### Maximum atomic spin moment, band gap on the k-point mesh and volume per atom of crystals of space group Pnnm

Calculations with PBE+U, run in VASP, provide the maximum atomic spin moment, band gap on the k-point mesh and volume per atom of the 10 crystals of space group Pnnm in the table below. A gap below 0.1 eV counts as zero.

| crystal | max. spin moment of an atom (μB) | gap on the k-point mesh (eV) | volume per atom (Å³) |
|---|---|---|---|
| K2Co6O7 | 2.6 | 1.50 | 13.5 |
| Rb2Ni6O7 | 1.8 | 1.65 | 13.0 |
| EuFe4Sn2 | 6.8 | 0.00 | 18.5 |
| Mn3O4F2 | 4.0 | 0.00 | 11.1 |
| CoHg2F6 | 2.8 | 0.24 | 15.6 |
| CaGd2Au7Si4 | 6.9 | 0.00 | 19.4 |
| K3VB2O6 | 1.9 | 1.72 | 13.3 |
| Cs2Ni6O7 | 1.8 | 1.78 | 13.8 |
| K2Zn4Co2O7 | 2.6 | 0.82 | 13.7 |
| Sr2EuCu8Pb3 | 6.7 | 0.00 | 21.4 |

The mean maximum atomic spin moment is 2.5 μB among the 6 crystals that contain oxygen, compared with 5.8 μB among the others. The band gap on the k-point mesh and the maximum atomic spin moment tend to move in opposite directions: a larger band gap on the k-point mesh usually comes with a smaller maximum atomic spin moment. Compare K3VB2O6 with Rb2Ni6O7: the band gap on the k-point mesh is 1.72 eV for K3VB2O6 and 1.65 eV for Rb2Ni6O7, while the maximum atomic spin moment is 1.9 μB and 1.8 μB. So the crystal with the larger band gap on the k-point mesh here has the larger maximum atomic spin moment.